Crystals that contain selenium and their calculated minimum direct gaps

Using FLEUR with PBE, we computed the minimum direct gaps of 11 crystals that contain selenium, and the table reports the results. The calculations start from structures that had been relaxed with LDA. The mean atomic mass in the table is not a result of the calculations but follows directly from the formula.

| crystal | mean atomic mass (u) | minimum direct gap (eV) |
|---|---|---|
| NaAlSeS (R3m) | 40.3 | 1.083 |
| Zn6SeS5 (P3m1) | 52.6 | 1.858 |
| MgZnSe2 (P3m1) | 61.9 | 1.805 |
| Cu2Se (Pn-3m) | 68.7 | 1.688 |
| SnSe2 (Fd-3m) | 92.2 | 0.399 |
| CdSe (wurtzite) | 95.7 | 0.725 |
| ZrHfSe4 (Pmmn) | 97.6 | 0.221 |
| ZrHfSe4 (P-4m2) | 97.6 | 0.313 |
| Cd3Te2Se (P3m1) | 111.9 | 0.441 |
| Bi2Se3 (Pnma) | 131.0 | 0.959 |
| Pb3TeSeS (P3m1) | 143.4 | 0.349 |

Crystals with a larger minimum direct gap tend to have a lower mean atomic mass, although the trend is not strict. An example that departs from the trend is Bi2Se3. Its minimum direct gap of 0.959 eV lies above the 0.399 eV of SnSe2, yet its mean atomic mass is higher: 131.0 u against 92.2 u. The tendency likewise fails for MgZnSe2 and NaAlSeS. At 1.805 eV, the minimum direct gap of MgZnSe2 is larger than the 1.083 eV of NaAlSeS, while its mean atomic mass, at 61.9 u, is higher than that of NaAlSeS (40.3 u). The minimum direct gap ranges from 0.221 eV for ZrHfSe4 (Pmmn) to 1.858 eV for Zn6SeS5.